**Calculated degree of spin polarisation near the Fermi level, maximum atomic spin moment and density of states near the Fermi level of crystals of two elements**

Table 1 lists the degree of spin polarisation near the Fermi level, maximum atomic spin moment and density of states near the Fermi level of 12 crystals of two elements. I calculated all values with WC in Quantum ESPRESSO 7.5. For the geometries, I used structures relaxed beforehand with a different method, PBEsol.

| crystal | degree of spin polarisation (%) | max. spin moment of an atom (μB) | DOS within 0.2 eV of the Fermi level (states/eV per atom) |
|---|---|---|---|
| MnTe (wurtzite) | 70.8 | 4.3 | 0.6 |
| FePd (P4/mmm) | 56.0 | 3.0 | 0.6 |
| Fe3Au (Cu3Au type) | 69.1 | 2.6 | 0.9 |
| Fe3Ni (Cu3Au type) | 5.4 | 2.2 | 1.4 |
| Co3Rh2 (Fmmm) | 50.0 | 1.9 | 1.6 |
| CoNi2 (fluorite) | 79.7 | 1.9 | 1.7 |
| CoNi3 (P4/mmm) | 79.6 | 1.8 | 1.5 |
| CoAg2 (I4/mmm) | 75.3 | 1.8 | 1.0 |
| CoCu2 (I4/mmm) | 61.4 | 1.7 | 0.8 |
| CoCu5 (R-3m) | 66.3 | 1.5 | 1.0 |
| CoRu2 (P6_3/mmc) | 3.9 | 1.2 | 1.0 |
| VO2 (rutile) | 85.4 | 0.8 | 0.5 |

Of the crystals in the table, CoNi2 has the highest density of states near the Fermi level, 1.7 states/eV per atom, and VO2 has the lowest, 0.5 states/eV per atom. Knowing the density of states near the Fermi level of a crystal here gives no clear indication of its degree of spin polarisation near the Fermi level.